Here you will find 14 films with (001) faces, each with its surface energy and mean nearest-neighbour distance. None of these values are measured. They come from PBE calculations run in GPAW.

```
crystal       crystal structure    film  surface energy (J/m²)  mean nearest-neighbour distance (Å)
BaI2(001)                  Pnma   5.4 Å                    0.0                                3.485
Te(001)                   Pm-3m  19.2 Å                    0.1                                3.137
TiS2(001)                 Fd-3m   7.2 Å                    0.4                                2.352
Cd(001)                     fcc   6.8 Å                    0.5                                3.171
ReTe2(001)                 Pa-3   9.8 Å                    0.5                                2.639
PtSnSe(001)               P2_13  12.7 Å                    0.8                                2.548
GaAu(001)                  Pnma  12.9 Å                    0.8                                2.651
Al(001)                     fcc   6.1 Å                    1.0                                2.858
TiGe2(001)                 Fddd   8.8 Å                    1.5                                2.620
SiO2(001)              P4_12_12   8.9 Å                    1.9                                1.607
Fe(001)                     fcc   3.5 Å                    2.2                                2.471
IrO2(001)                rutile   6.4 Å                    2.2                                1.915
VW2Si6(001)                Fmmm  20.4 Å                    2.3                                2.560
TiTa2C3(001)               Immm  18.8 Å                    3.7                                2.182
```

As a rule, the mean nearest-neighbour distance is smaller where the surface energy is higher. This is a tendency, not a strict law. Al(001) and TiS2(001) are an example where the tendency fails: the surface energy of Al(001) is higher (1.0 J/m² against 0.4 J/m²), and still its mean nearest-neighbour distance, 2.858 Å, is larger than the 2.352 Å found for TiS2(001). Of the crystals listed, BaI2(001) has the largest mean nearest-neighbour distance (3.485 Å) and SiO2(001) the smallest (1.607 Å).